The degree of spin polarisation near the Fermi level and density of states near the Fermi level in the following table were computed in FLEUR with LDA, for 13 crystals that contain gallium. Before these calculations, the structures had been relaxed with PBE.

\begin{tabular}{lrr}
\hline
crystal & degree of spin polarisation (\%) & DOS within 0.2 eV of the Fermi level (states/eV per atom) \\
\hline
Mn2Al2GaSi (P4mm) & 0 & 0.3 \\
Mn2Al2GaGe (P4mm) & 2 & 0.3 \\
NaGdGa6 (P4/mmm) & 10 & 0.5 \\
Mn2Al2GaPb (P4mm) & 19 & 0.4 \\
Mn2AlGa2 (Cmmm) & 25 & 0.7 \\
MnGa (P4/mmm) & 28 & 0.5 \\
Mn6AlGaC2 (Fm-3m) & 29 & 0.8 \\
GaNi3 (Cu3Au type) & 34 & 1.1 \\
MnGaPt (P6\_3/mmc) & 34 & 0.7 \\
Ga2Fe3Co3Ir2 (P4mm) & 41 & 0.6 \\
Ga2Fe3Co3Rh2 (P4mm) & 46 & 0.7 \\
MnGaGe (P4/nmm) & 52 & 0.7 \\
Mn6GaSn (P-6m2) & 53 & 1.6 \\
\hline
\end{tabular}

Looking down the columns, the crystals with the higher density of states near the Fermi level usually also have the higher degree of spin polarisation near the Fermi level. GaNi3 and MnGaGe go against this. The density of states near the Fermi level of GaNi3 is higher (1.1 states/eV per atom against 0.7 states/eV per atom), but its degree of spin polarisation near the Fermi level is lower than that of MnGaGe (34 % against 52 %). The same happens with Mn6AlGaC2 and Ga2Fe3Co3Ir2. Although Mn6AlGaC2 has a higher density of states near the Fermi level than Ga2Fe3Co3Ir2 (0.8 states/eV per atom versus 0.6 states/eV per atom), it has a degree of spin polarisation near the Fermi level of 29 %, which is lower than the 41 % found for Ga2Fe3Co3Ir2. The lowest degree of spin polarisation near the Fermi level belongs to Mn2Al2GaSi, at 0 %. The highest belongs to Mn6GaSn, at 53 %. If you separate the 5 crystals that contain aluminium from the others, the mean degree of spin polarisation near the Fermi level comes to 15 % for them and 37 % for the rest.